Calculated formation energy and density for crystals that contain molybdenum

The table gives formation energy and density of 15 crystals that contain molybdenum. These are calculated values, obtained with PBEsol in VASP 6.6.1. The calculations do not give the mean atomic mass. The formula fixes it.

```
crystal,mean atomic mass (u),formation energy (eV/atom),density (g/cm³)
NiCu2Ru3Mo2 (C222),85,0.143,10.85
Re7Mo3 (P3m1),159,0.141,17.77
TaCu5RhMo (Amm2),87,0.138,11.11
TiTaMo2 (P2/m),105,-0.084,10.97
Ti2NbMoC4 (Cmm2),42,-0.136,6.45
TiNi4Mo (F-43m),63,-0.161,8.76
ZrMo3Si4 (Pmm2),61,-0.342,6.69
HfMoC (P31m),95,-0.509,11.56
TiNb2MoC2 (Cm),59,-0.523,7.48
MoB (Cmcm),53,-0.553,8.73
Zr2Nb2MoC5 (R-3m),52,-0.577,7.55
Li12MoTeN8 (P-4m2),19,-0.624,3.19
Sr2MoPbO6 (Fm-3m),57,-2.152,6.13
NbV2MoO8 (Cmmm),35,-2.410,5.52
Ti2NbMoO8 (C2/m),34,-2.718,5.25
```

The formation energy ranges from -2.718 eV/atom for Ti2NbMoO8 to 0.143 eV/atom for NiCu2Ru3Mo2. The trend is positive. Crystals whose mean atomic mass is higher usually show a higher formation energy. The trend fails for TiNb2MoC2 and Ti2NbMoC4. Of the two, TiNb2MoC2 has the higher mean atomic mass, at 59 u against 42 u. Yet its formation energy of -0.523 eV/atom is lower than the -0.136 eV/atom of Ti2NbMoC4. Compare also TiTaMo2 with NiCu2Ru3Mo2. The mean atomic mass is higher for TiTaMo2 (105 u) than for NiCu2Ru3Mo2 (85 u). The formation energy does not follow. It is lower for TiTaMo2 (-0.084 eV/atom) than for NiCu2Ru3Mo2 (0.143 eV/atom).

These calculations do not show whether all of these crystals can be made. Some exist only on paper.